For 10 crystals that contain lutetium, we calculated the maximum zone-centre phonon frequency without LO shift and volume per atom with MACE-MPA-0 as implemented in MACE 0.3.16. The calculations do not provide the mean atomic mass. It is obtained from the formula of each crystal.

| crystal | structure | max. phonon at Γ, no LO shift (cm⁻¹) | volume per atom (Å³) | mean atomic mass (u) |
|---|---|---|---|---|
| LuAl3O6 | R3 | 713 | 9.75 | 35.2 |
| LuAlGaN3 | Imm2 | 625 | 10.55 | 52.3 |
| KLuTaAlO6 | P4mm | 792 | 11.84 | 51.8 |
| LuSc2AlO6 | P4/mmm | 851 | 12.15 | 38.8 |
| LuHfAlO5 | Amm2 | 774 | 13.23 | 57.6 |
| LuIn3O6 | Cm | 602 | 13.78 | 61.5 |
| LuScTa2O8 | I-4m2 | 917 | 13.90 | 59.2 |
| LuCo2SiGe | I4mm | 357 | 14.86 | 78.7 |
| LuNiSb | half-Heusler | 182 | 20.41 | 118.5 |
| LaLuMgSe4 | I4mm | 382 | 26.09 | 93.4 |

Crystals with a higher mean atomic mass tend to have a lower maximum zone-centre phonon frequency without LO shift. The tendency does not hold for LuScTa2O8 and LuAl3O6. Although LuScTa2O8 has a higher mean atomic mass, 59.2 u compared with 35.2 u, its maximum zone-centre phonon frequency without LO shift of 917 cm⁻¹ is higher than the 713 cm⁻¹ of LuAl3O6. The mean maximum zone-centre phonon frequency without LO shift is 775 cm⁻¹ among the 6 crystals that contain oxygen and 386 cm⁻¹ among the others.